**Crystals of three elements: net spin moments per atom**

Calculations with PBEsol in SIESTA gave net spin moments per atom for 9 crystals of three elements. The results are listed below. Before these calculations, the structures had been relaxed with PBE. Unlike the other values, the mean atomic mass is fixed by the formula.

| crystal | structure | mean atomic mass (u) | net moment per atom (μB) |
|---|---|---|---|
| Fe3PO7 | R3m | 28.23 | 1.4 |
| Fe2Ni3Ag3 | P4mm | 76.42 | 1.0 |
| CrAgSe2 | R3m | 79.45 | 0.8 |
| CoNiCu | I4mm | 60.39 | 0.7 |
| NbMn2Al | Heusler | 57.44 | 0.5 |
| CoNi2Cu3 | Pmmm | 61.16 | 0.5 |
| FeNiGe2 | Pmc2_1 | 64.95 | 0.3 |
| TiNbO4 | P-4m2 | 34.13 | 0.1 |
| NbFeO4 | I-4m2 | 35.46 | 0.0 |

Fe3PO7 has the largest net spin moment per atom in the table, 1.4 μB. The smallest net spin moment per atom belongs to NbFeO4, with 0.0 μB. Here the net spin moment per atom says little about the mean atomic mass. No clear trend is seen. Of the crystals in the table, 3 contain niobium. Mean net spin moment per atom of this group: 0.2 μB. Mean net spin moment per atom of the others: 0.8 μB.